### Calculated mean nearest-neighbour distance, density and lattice parameter c for crystals of the CdI2 type that contain germanium

For 7 crystals of the CdI2 type that contain germanium we calculated mean nearest-neighbour distance, density and lattice parameter c with r2SCAN+D3(BJ), using VASP 6.6.1, and collected the results in the table. The mean atomic mass is not a result of the calculations. It follows directly from the formula.

| crystal | mean nearest-neighbour distance (Å) | mean atomic mass (u) | density (g/cm³) | c (Å) |
|---|---|---|---|---|
| GeO2 | 1.9120 | 35 | 5.34 | 4.5667 |
| GeS2 | 2.4008 | 46 | 3.86 | 5.8616 |
| GeSe2 | 2.5528 | 77 | 5.59 | 6.1310 |
| NaGe2 | 2.6686 | 56 | 4.09 | 4.9411 |
| CaGe2 | 2.6898 | 62 | 4.53 | 4.9146 |
| SrGe2 | 2.7615 | 78 | 5.16 | 5.1307 |
| BaGe2 | 2.8338 | 94 | 5.70 | 5.3382 |

The mean nearest-neighbour distance ranges from 1.9120 Å for GeO2 up to 2.8338 Å for BaGe2. In most pairs, the crystal with the higher mean atomic mass also has the larger mean nearest-neighbour distance. An exception appears with GeSe2 (mean atomic mass 77 u, mean nearest-neighbour distance 2.5528 Å) and NaGe2 (mean atomic mass 56 u, mean nearest-neighbour distance 2.6686 Å): the crystal with the higher mean atomic mass, GeSe2, has the smaller mean nearest-neighbour distance. The mean nearest-neighbour distance grows steadily along GeO2 1.9120 Å, GeS2 2.4008 Å, GeSe2 2.5528 Å, where a single element is replaced by the next one down its group.